Calculated volume per atom and density for crystals of space group Pm-3

This page collects calculated volume per atom and density for 8 crystals of space group Pm-3. The calculations used LDA in GPAW. Expect LDA volumes to be slightly smaller than measured values. That makes the densities slightly too high.

```
crystal	volume per atom (Å³)	density (g/cm³)
Nb6AlSn	17.1	8.516
Nb6InCd	17.5	9.287
AlMo6Ge	14.5	9.656
Nb6SnPb	17.9	10.229
Nb6AuPt	16.7	11.797
Ta6SnSb	17.6	15.610
Ta7Ir	16.9	17.904
IrW7	15.3	20.097
```

Nb6SnPb has the largest volume per atom here (17.9 Å³). AlMo6Ge has the smallest (14.5 Å³). The table shows no clear link between density and volume per atom. Mean atomic mass divided by volume per atom gives the density. In u and Å³, this ratio still needs a factor of 1.6605. The result is then in g/cm³.